### Calculated net spin moment per atom and density of states near the Fermi level of crystals of space group R-3m

My calculations with r2SCAN in the unnamed plane-wave code gave the net spin moment per atom and density of states near the Fermi level of the 13 crystals of space group R-3m shown in the table. Before these calculations, I had relaxed the crystal structures with PBE. The mean atomic mass in the table is not a result of my calculations. It follows directly from the formula of each crystal.

```
crystal	mean atomic mass (u)	net moment per atom (μB)	DOS within 0.2 eV of the Fermi level (states/eV per atom)
GdYAs2	99	1.750	0.07
Mg4CuO5	24	0.100	0.43
FeCu4	62	0.566	0.46
Mn2HgIr4Ge	144	1.058	0.49
Ni2Cu5	62	0.117	0.53
CoAg	83	0.937	0.54
Co2Cu3	62	0.722	0.55
MnPd	81	2.218	0.62
Mn2Co4HgGe	77	1.399	0.64
Mn2Ni4HgGe	77	1.183	0.70
Fe4Pd3	78	1.850	0.83
Co3Ir	92	1.605	0.89
Ni3Ru	69	0.633	1.41
```

Crystals with a higher mean atomic mass mostly have a larger net spin moment per atom as well, though this is a tendency and not a strict rule. I noticed at least one case that does not fit. With 144 u, the mean atomic mass of Mn2HgIr4Ge is higher than the 78 u of Fe4Pd3, but the net spin moment per atom of Mn2HgIr4Ge is smaller, at 1.058 μB against 1.850 μB. I split the table into the 4 crystals that contain copper and the rest. The first group has a mean net spin moment per atom of 0.376 μB, the second one of 1.404 μB. Of all the crystals in the table, MnPd has the largest net spin moment per atom (2.218 μB) and Mg4CuO5 the smallest (0.100 μB).

I should point out that these calculations cannot tell whether every one of these crystals can be made. Some of them exist only on paper.